## Calculated volume per atom and band gap for crystals that contain antimony

Below are volume per atom and band gap for 11 crystals that contain antimony. The values come from r2SCAN+D3(BJ) calculations run in VASP.

```
crystal       structure  volume per atom (Å³)  band gap (eV)
Al2SbAs           P-4m2                  25.7           1.05
TaSbC2           P6_3mc                  18.4           0.00
AlSb              I-4m2                  22.8           0.00
AlGaSbP            P3m1                  24.4           0.00
InB2SbN2           P3m1                  12.0           0.00
BiSb2AsTe5Se         Cm                  31.3           0.36
Bi2Sb4Te9         P-3m1                  33.4           0.39
Sb2Te2Se            P-1                  30.9           0.27
SbAsTeSe2          P2/m                  26.7           0.28
SbBr3               R-3                  35.6           2.89
Bi2Sb2Te5Se          Pm                  33.0           0.53
```

The table shows a tendency: a larger band gap goes mostly with a larger volume per atom. Al2SbAs and BiSb2AsTe5Se go against this. Al2SbAs has the larger band gap (1.05 eV against 0.36 eV), yet its volume per atom is smaller: 25.7 Å³ against 31.3 Å³.